The following table gives the density and volume per atom of 8 crystals of four elements, as calculated with PET-OMat-S in UPET 0.3.1. The column for the mean atomic mass was determined by the formula of each compound, not by the calculations.

| crystal | structure | density (g/cm³) | volume per atom (Å³) | mean atomic mass (u) |
|---|---|---|---|---|
| CaSc2Si2O8 | P-3c1 | 2.69 | 14.9 | 24.2 |
| Zr2Ti2Si3Ge | Pm | 5.39 | 16.8 | 54.4 |
| CuAgAs2Te2 | Pmn2_1 | 5.80 | 27.5 | 96.1 |
| Li4GaAu2As | R3m | 7.63 | 15.4 | 70.8 |
| YBi2IO4 | P4/mmm | 7.66 | 18.9 | 87.2 |
| NbWSiC | Pmm2 | 9.53 | 13.8 | 79.2 |
| Zr4Hf8AlGa3 | Fmm2 | 10.09 | 20.9 | 126.8 |
| TiTa2NbC4 | Cmmm | 10.35 | 11.0 | 68.8 |

A tendency was apparent for the volume per atom to be larger in crystals whose mean atomic mass was higher. An exception to this tendency was NbWSiC: its mean atomic mass was higher than that of Zr2Ti2Si3Ge (79.2 u against 54.4 u), yet its volume per atom was smaller (13.8 Å³ against 16.8 Å³). The volume per atom ranged from 11.0 Å³ for TiTa2NbC4 to 27.5 Å³ for CuAgAs2Te2.